# Crystals of space group C2/m that contain oxygen with their calculated minimum direct gap, density and mean nearest-neighbour distance

The table lists the minimum direct gap, density and mean nearest-neighbour distance of 11 crystals of space group C2/m that contain oxygen. All values were calculated with PBEsol in VASP 6.6.1.

```
crystal    minimum direct gap (eV)  density (g/cm³)  mean nearest-neighbour distance (Å)
TaGaN2O                      1.209              8.2                                1.933
Mg5CdO6                      2.865              4.6                                2.111
NaLiAl2O4                    5.539              3.5                                1.988
HfWO5                        2.064              7.5                                1.892
MgZn7O8                      1.184              6.5                                2.124
LiBiO3                       1.223              6.4                                2.106
Hf2SiGeO8                    1.585              7.7                                1.869
Sr2HfPbO6                    2.250              7.8                                2.156
Li7InO4                      1.210              2.5                                1.859
Sr2TaInO6                    3.972              7.0                                2.102
AgNbO3                       1.700              5.8                                1.941
```

- At one end of the minimum direct gap column stands NaLiAl2O4 with 5.539 eV. At the other end stands MgZn7O8 with 1.184 eV.
- Sorted by mean nearest-neighbour distance, the crystals show no orderly pattern in their minimum direct gaps.
- With 2.106 Å and 2.102 Å, LiBiO3 and Sr2TaInO6 have almost equal mean nearest-neighbour distances. Their minimum direct gaps, 1.223 eV and 3.972 eV, are clearly apart.